## Point defects in crystals that contain tellurium and their change in volume per atom and distance to the site's neighbours

What follows is a table of 10 point defects in crystals that contain tellurium with their change in volume per atom and distance to the site's neighbours. None of the values is measured. All were calculated at the PBEsol level using GPAW 26.7.0.

```
crystal     crystal structure                                             defect  change in volume (%)  mean distance to neighbours (Å)
Zn4TeSeS2                Pmm2      25% Cl, −3% biaxial strain in the (010) plane                   4.1                            2.558
Zn2TeSe                   R3m                         In-doped, cell of 28 atoms                   3.0                            2.735
Cd5HgTe3S3               P3m1                          I-doped, cell of 36 atoms                   1.1                            3.018
ZnTe                   P6_422                                           16.7% Bi                   1.0                            2.751
ZnCd2Te2S                P3m1                          V-doped, cell of 24 atoms                   0.6                            2.640
MgCd4Te4Se                 Cm                                           12.5% Sb                  −0.4                            2.753
Ge5Te3S2                   Cm                                           6.67% Al                  −0.5                            2.868
Cd2HgTe3                 P3m1                                             25% Ga                  −0.7                            2.736
GeSn3Te4                   Cm  25% As, +1.2% biaxial strain in the (10-10) plane                  −5.1                            3.076
LiTeH                  Pmc2_1                                              25% P                 −17.0                            1.447
```

We see no systematic link between the change in volume per atom and the distance to the site's neighbours among these crystals. Of all the crystals listed, GeSn3Te4 with 25% As has the largest distance to the site's neighbours (3.076 Å) and LiTeH with 25% P the smallest (1.447 Å).